Electron affinity and band gap of films that contain fluorine

In this table, 10 films that contain fluorine appear with their electron affinity and band gap. None of the numbers were measured. All were calculated with PBE in CP2K 2026.2.

```
crystal         crystal structure                    film  electron affinity (eV)  band gap (eV)
CaF2(111)                fluorite                  18.8 Å                    1.25           6.75
K2SiF6(110)                 Fm-3m                   5.8 Å                    1.59           6.73
Ca2BrF3(010)                    –  7 Å, Br at the surface                    2.84           4.81
Cs4RbF5(010)                 C2/m                   6.4 Å                    0.99           3.68
Sr2Cl3F(010)                    –  13 Å, F at the surface                    1.48           5.01
RbKY2F8(11-20)                  –  8 Å, Rb at the surface                    1.11           6.45
Cs2HF(11-20)                 R-3m                   4.4 Å                    0.80           2.17
KAlF4(100)                      –   7 Å, F at the surface                    2.62           6.36
SrCa2F6(110)                    –  10 Å, F at the surface                    1.34           6.52
K2PtF6(10-10)               P-3m1                  20.4 Å                    3.34           2.45
```

Of all entries, K2PtF6(10-10) has the largest electron affinity (3.34 eV) and Cs2HF(11-20) the smallest (0.80 eV). As far as this table goes, electron affinity does not follow band gap in any clear way. A close match in band gap does not mean a close match in electron affinity. RbKY2F8(11-20) has 6.45 eV and KAlF4(100) 6.36 eV, yet the electron affinity is 1.11 eV for the one and 2.62 eV for the other.